**Crystals of three elements: density and band gap**

The values below are calculated, not measured. They give the density and band gap of 10 crystals of three elements, from LDA runs in VASP.

```
crystal,structure,density (g/cm³),band gap (eV)
HfTaN2,R-3m,15.06,0.00
SrIrTe3,cubic perovskite,7.58,0.00
In2Ni3S2,R-3m,7.37,0.00
CaZn2Sb2,P-3m1,5.75,0.00
InAlSb2,P-4m2,5.18,0.60
SrHI,P4/nmm,5.08,1.86
CsCdCl3,P4/mmm,4.33,1.55
YAlSi,Cmcm,4.26,0.00
KSrBr3,cubic perovskite,3.15,3.51
RbCaH3,cubic perovskite,2.50,2.82
```

The band gap and the density tend to move in opposite ways. A larger band gap usually comes with a lower density. Compare InAlSb2 and YAlSi: band gap 0.60 eV and 0.00 eV, density 5.18 g/cm³ and 4.26 g/cm³. Here the crystal with the larger band gap has the higher density, against the trend. Band gaps calculated with LDA are usually smaller than measured ones.